Effective electron mass and band gap for a set of crystals that contain arsenic

Calculations with PBE, carried out in CP2K, yielded the effective electron mass and band gap of the 7 crystals that contain arsenic shown in the table. The structures used had been relaxed beforehand with PBEsol.

| crystal | structure | electron mass (mₑ) | band gap (eV) |
|---|---|---|---|
| Y4AlGaAs6 | P3m1 | 0.11 | 0.56 |
| Al5As4P | R3m | 0.32 | 1.41 |
| K3Li3AsP | R3m | 0.20 | 1.11 |
| Al2In3As2P3 | Cm | 0.08 | 0.94 |
| Al5Sb4As | R3m | 0.12 | 0.43 |
| Li6AsClO5 | F-43m | 0.57 | 3.85 |
| Ba3B2As4 | P2_12_12_1 | 0.65 | 1.34 |

Among the crystals listed, Li6AsClO5 has the largest band gap, at 3.85 eV, and Al5Sb4As the smallest, at 0.43 eV. As a rule, crystals whose effective electron mass is larger also have a larger band gap. The tendency is not followed by Al5Sb4As and Al2In3As2P3. Although the effective electron mass of Al5Sb4As is larger (0.12 mₑ against 0.08 mₑ), its band gap is smaller than that of Al2In3As2P3 (0.43 eV against 0.94 eV). The 4 crystals that contain aluminium have a mean band gap of 0.83 eV, against 2.10 eV for the remaining ones.